All values in the following table come from PBE+D3(BJ) calculations in VASP and give the lattice parameter c and density of states near the Fermi level of 7 crystals of the CdI2 type.

```
crystal   c (Å)  DOS within 0.2 eV of the Fermi level (states/eV per atom)
PdS2     4.4905                                                       0.32
ZnSe2    4.7301                                                       0.66
PdTe2    5.0445                                                       0.48
PtTe2    5.0812                                                       0.42
NiTe2    5.1072                                                       0.53
TiCl2    6.2420                                                       0.66
TiBr2    6.5786                                                       0.79
```

Looking at the lattice parameter c, the values span from 4.4905 Å for PdS2 to 6.5786 Å for TiBr2. Sorting the table by lattice parameter c shows the density of states near the Fermi level mostly rising with it, so crystals with a larger lattice parameter c usually have a higher density of states near the Fermi level. One exception to this is PtTe2, which has a larger lattice parameter c than ZnSe2 (5.0812 Å against 4.7301 Å), yet its density of states near the Fermi level of 0.42 states/eV per atom is lower than the 0.66 states/eV per atom of ZnSe2.